### Computed values of band gap and effective electron mass for crystals that contain oxygen

Calculations with r2SCAN in VASP were carried out for 9 crystals that contain oxygen. The table gives the resulting band gap and effective electron mass. All calculations start from geometries relaxed with PBEsol.

| crystal | structure | band gap (eV) | electron mass (mₑ) |
|---|---|---|---|
| Bi4PBrO4 | C2/m | 0.58 | 0.19 |
| MgCdO2 | P3m1 | 1.24 | 0.25 |
| CaPbSb4O12 | P-31m | 2.83 | 0.41 |
| Sc2GaInO6 | P-6m2 | 2.96 | 0.43 |
| SrZrO3 | P4mm | 3.95 | 0.61 |
| Ba3ZrTi2O9 | P4/mmm | 2.19 | 0.70 |
| Mg2TiO4 | Imma | 3.15 | 1.54 |
| Al2Ga3Bi3O12 | R3 | 2.29 | 1.66 |
| LaLuO3 | Pnma | 4.76 | 2.04 |

- In most cases, a crystal with a larger band gap also has a larger effective electron mass.
- Comparing SrZrO3 with Al2Ga3Bi3O12 gives a counterexample. The band gap is larger for SrZrO3 (3.95 eV against 2.29 eV), while the effective electron mass is smaller (0.61 mₑ against 1.66 mₑ).
- The same departure is seen for CaPbSb4O12 relative to Ba3ZrTi2O9. Although CaPbSb4O12 has the larger band gap (2.83 eV against 2.19 eV for Ba3ZrTi2O9), its effective electron mass, 0.41 mₑ, is smaller than that of Ba3ZrTi2O9, which is 0.70 mₑ.
- Of the crystals in the table, LaLuO3 has the largest band gap (4.76 eV) and Bi4PBrO4 the smallest (0.58 eV).